## Calculated densities of states near the Fermi level for crystals of space group P-6m2

We run PBE calculations in SIESTA 5.4.2 on 9 crystals of space group P-6m2 and collect their densities of states near the Fermi level in the table below. We don't compute the mean atomic mass. It follows directly from the chemical formula.

\begin{tabular}{lrr}
\hline
crystal & mean atomic mass (u) & DOS within 0.2 eV of the Fermi level (states/eV per atom) \\
\hline
Al3Cu5 & 49.8 & 0.25 \\
Ag6SeC & 92.3 & 0.28 \\
CuAg2Sn & 99.5 & 0.32 \\
Ti4AlInC2 & 44.7 & 0.33 \\
HfTaN2 & 96.9 & 0.33 \\
TiW2N3 & 76.3 & 0.37 \\
Zr4CdSnC2 & 77.5 & 0.47 \\
Mn6PtIr & 89.6 & 0.78 \\
Ni2Ru2SiGe & 70.0 & 0.79 \\
\hline
\end{tabular}

In this table, mean atomic mass and density of states near the Fermi level don't track each other in any clear way. Of all these crystals, Al3Cu5 shows the lowest density of states near the Fermi level at 0.25 states/eV per atom, while Ni2Ru2SiGe reaches 0.79 states/eV per atom, the highest density of states near the Fermi level here.